We calculated the volumes per atom of 14 crystals of space group R-3c with MACE-MPA-0, using MACE 0.3.16, and the results are collected in the following table. The values of the mean atomic mass derive from the formula of each crystal, not from the calculations.

```
crystal    mean atomic mass (u)  volume per atom (Å³)
Cs6Br4O                  103.01                45.358
HgPbO3                    91.16                14.872
Lu2O3                     79.59                13.584
Zr3O                      72.42                18.510
LiNbSe3                   67.35                23.317
Zr3N2                     60.34                14.575
Zn3AgSbO6                 47.43                12.980
InF3                      42.95                16.282
LiNbS3                    39.21                19.985
CdSiO3                    37.70                 9.514
Ti3N2                     34.32                11.167
LiNbO3                    29.57                11.165
MnCO3                     22.99                10.988
NaNO3                     17.00                13.287
```

Crystals with a higher mean atomic mass tend to have a larger volume per atom as well. An exception is Lu2O3: its mean atomic mass (79.59 u) is higher than that of LiNbS3 (39.21 u), yet its volume per atom (13.584 Å³) is smaller than that of LiNbS3 (19.985 Å³). CdSiO3 and NaNO3 likewise do not follow the tendency. With 37.70 u, the mean atomic mass of CdSiO3 is higher than the 17.00 u of NaNO3, but its volume per atom (9.514 Å³) is smaller than that of NaNO3 (13.287 Å³). Among the crystals considered, Cs6Br4O has the largest volume per atom (45.358 Å³) and CdSiO3 the smallest (9.514 Å³). Descending the group, the volume per atom grows steadily (LiNbO3 11.165 Å³, LiNbS3 19.985 Å³, LiNbSe3 23.317 Å³).